**Young's modulus, formation energy and longitudinal speed of sound across crystals of three elements**

Below are Young's modulus, formation energy and longitudinal speed of sound of 7 crystals of three elements, calculated with r2SCAN using the unnamed code.

```
crystal	structure	Young's modulus (GPa)	formation energy (eV/atom)	longitudinal speed of sound (km/s)
Yb4SeS3	Pm-3m	123	-2.411	4.06
HfTi3N2	Amm2	292	-1.415	7.00
Li3Ag5O4	C2/m	30	-0.782	3.39
Hf2Nb4C3	C2/m	281	-0.656	6.04
In3As2P	Imm2	79	-0.385	4.39
CsCd4P3	R-3m	61	-0.298	3.79
CsRb3H4	Pm-3m	19	-0.251	2.78
```

The highest longitudinal speed of sound belongs to HfTi3N2 (7.00 km/s) and the lowest to CsRb3H4 (2.78 km/s). Crystals with a higher Young's modulus mostly have a higher longitudinal speed of sound too. Yb4SeS3 breaks the pattern relative to In3As2P, with a higher Young's modulus (123 GPa vs 79 GPa) but a lower longitudinal speed of sound (4.06 km/s vs 4.39 km/s).